The table holds 21 point defects in crystals that contain germanium with their change in volume per atom and density of states near the Fermi level, all calculated with PBEsol using the unnamed code.

```
crystal       crystal structure                                            defect  change in volume (%)  DOS within 0.4 eV of the Fermi level (states/eV per atom)
NiPd2IrGe2               P4/nmm                                          12.5% In                 2.452                                                      0.357
Pt4Si3Ge                     Pm                        Sb-doped, cell of 32 atoms                 2.382                                                      0.270
Zr2Ti2Si3Ge                  Pm                        Sb-doped, cell of 32 atoms                 1.935                                                      0.454
Si2GeSn2                   Imm2                                            25% As                 1.915                                                      0.188
Ti2SiGe                    C2/m                                          14.3% In                 1.865                                                      0.651
Ta2W3Si8Ge2                Fmm2                                          16.7% Bi                 1.691                                                      0.259
Ta2SiGe                    Pmm2                        Sn-doped, cell of 32 atoms                 1.455                                                      0.397
ThNi2Ge2                 I4/mmm  10% Sb, +0.75% biaxial strain in the (001) plane                 1.179                                                      0.574
BaMg2Ge2                 I4/mmm                        Sn-doped, cell of 25 atoms                 0.830                                                      0.402
V3Ge                      Pm-3n                         W-doped, cell of 32 atoms                 0.679                                                      1.224
Si3GeSn4                    R3m  6.25% In, +1% biaxial strain in the (0001) plane                 0.602                                                      0.208
Ti8Si7Ge                   Pmmm                        Al-doped, cell of 32 atoms                 0.331                                                      0.599
Ge                      diamond                                          3.12% Li                 0.134                                                      0.203
BaAg2Ge2                 I4/mmm                                            10% Ga                 0.113                                                      0.384
Si2GeSnC2                  P3m1                        Al-doped, cell of 36 atoms                 0.020                                                      0.140
TiVGe4                     F222                        Mn-doped, cell of 36 atoms                 0.016                                                      0.468
Co3NiSi3Ge                   R3                        Ga-doped, cell of 32 atoms                −0.072                                                      0.327
Sc5Ge3                 P6_3/mcm                        Hf-doped, cell of 32 atoms                −0.210                                                      0.692
Ni4Pt4Si5Ge3                 Pm                        Fe-doped, cell of 32 atoms                −0.314                                                      0.279
FeCo2Ge                 Heusler                        Si-doped, cell of 32 atoms                −0.669                                                      1.120
Si7Ge4C3                    R3m                                           8.33% P                −0.997                                                      0.158
```

I find no clear relation between the change in volume per atom and the density of states near the Fermi level in this table.